## Calculated maximum zone-centre phonon frequency without LO shift, elastic constant C12 and lattice parameter a for crystals with the cubic perovskite structure

The table below lists the maximum zone-centre phonon frequency without LO shift, elastic constant C12 and lattice parameter a of 14 crystals with the cubic perovskite structure. All values were calculated with PET-OMat-S in UPET.

```
crystal  max. phonon at Γ, no LO shift (cm⁻¹)  C12 (GPa)   a (Å)
CsCaF3                                    333         25  4.5819
CsPbCl3                                   110          8  5.7343
YTiO3                                     677        103  3.8946
SnPbO3                                    636         87  4.1272
SmAuO3                                    691         91  4.1278
KTaO3                                     508         73  4.0267
BaNbO3                                    510         90  4.1521
KCaF3                                     402         20  4.4801
NdFeS3                                    348         67  4.5457
YMnS3                                     388         33  4.5916
CaTiO3                                    559         97  3.8881
RbCaF3                                    376         22  4.5163
TiVO3                                     584        138  3.8567
LuFeTe3                                   198         42  5.1474
```

The highest elastic constant C12 in the table belongs to TiVO3 (138 GPa). The lowest elastic constant C12 belongs to CsPbCl3 (8 GPa). Broadly, the elastic constant C12 moves against the lattice parameter a: a larger lattice parameter a mostly goes with a lower elastic constant C12. LuFeTe3 and KCaF3 show an exception. The lattice parameter a is larger for LuFeTe3 (5.1474 Å, against 4.4801 Å for KCaF3), yet the elastic constant C12 of LuFeTe3 is higher: 42 GPa against 20 GPa. A mean elastic constant C12 of 97 GPa is found for the 7 crystals that contain oxygen, against 31 GPa for all other crystals in the table. Consider KCaF3 20 GPa, RbCaF3 22 GPa, CsCaF3 25 GPa. Here one element moves down its group while the rest stay the same, and the elastic constant C12 increases each time.